Results for lattice parameter a, net spin moment per atom, lattice parameter b and formation energy of crystals of space group Fmmm that contain rhodium

Below, 8 crystals of space group Fmmm that contain rhodium are listed together with their lattice parameter a, net spin moment per atom, lattice parameter b and formation energy, which were obtained from PBE+U calculations in VASP 6.6.1.

| crystal | a (Å) | net moment per atom (μB) | b (Å) | formation energy (eV/atom) |
|---|---|---|---|---|
| Gd2Rh5C4 | 5.33 | 1.368 | 10.36 | 0.08 |
| Eu3Rh8C6 | 5.44 | 1.239 | 10.22 | 0.09 |
| Gd2Rh4IrB4 | 5.47 | 1.325 | 9.84 | -0.71 |
| GdGa8Cu2Rh2 | 5.48 | 0.000 | 12.36 | -0.39 |
| Eu2Rh5B4 | 5.55 | 1.251 | 10.07 | -0.58 |
| Eu3Rh8B6 | 5.59 | 1.224 | 9.99 | -0.58 |
| Eu2Rh5Si4 | 5.73 | 1.289 | 10.03 | -0.86 |
| Ba2CrRhO5 | 8.11 | 0.104 | 8.31 | -2.17 |

For Ba2CrRhO5 a lattice parameter a of 8.11 Å was obtained, the largest in the set, and for Gd2Rh5C4 one of 5.33 Å, the smallest. A tendency is seen for the lattice parameter a to fall as the formation energy rises: a higher formation energy mostly goes with a smaller lattice parameter a. An exception is found in Eu2Rh5B4 and Gd2Rh4IrB4: the formation energy of Eu2Rh5B4 is higher (-0.58 eV/atom against -0.71 eV/atom), yet its lattice parameter a is larger (5.55 Å against 5.47 Å).